### Results for crystals of space group P-3c1 that contain oxygen: maximum atomic spin moments

Calculations with r2SCAN, carried out in VASP 6.6.1, provide the maximum atomic spin moments of the 9 crystals of space group P-3c1 that contain oxygen listed below. All crystal structures had been relaxed with PBE+U before the present calculations were made. The mean atomic mass listed in the table is obtained from the formula and not from the calculations.

```
crystal      max. spin moment of an atom (μB)  mean atomic mass (u)
Mn2Ni2Ir2O9                              3.96                 50.38
Mn4Ir2O9                                 4.21                 49.88
Mn4Re2O9                                 4.45                 49.08
Mg2Ta2Co2O9                              2.69                 44.82
Nb2Zn2Ni2O9                              1.67                 38.53
Nb2Co4O9                                 2.65                 37.70
Nb2Fe2Ni2O9                              3.71                 37.26
SrNi2Ge2O8                               1.98                 36.79
V2Co4O9                                  2.65                 32.11
```

A tendency is apparent: where the maximum atomic spin moment is larger, the mean atomic mass is usually higher as well. The tendency is not followed by V2Co4O9 and Nb2Zn2Ni2O9. Here V2Co4O9 has the larger maximum atomic spin moment, 2.65 μB compared with 1.67 μB, while its mean atomic mass of 32.11 u is lower than the value of 38.53 u for Nb2Zn2Ni2O9. A further exception concerns Mn4Re2O9 and Mn2Ni2Ir2O9: Mn4Re2O9 has the larger maximum atomic spin moment (4.45 μB against 3.96 μB), yet its mean atomic mass (49.08 u) is lower than that of Mn2Ni2Ir2O9 (50.38 u).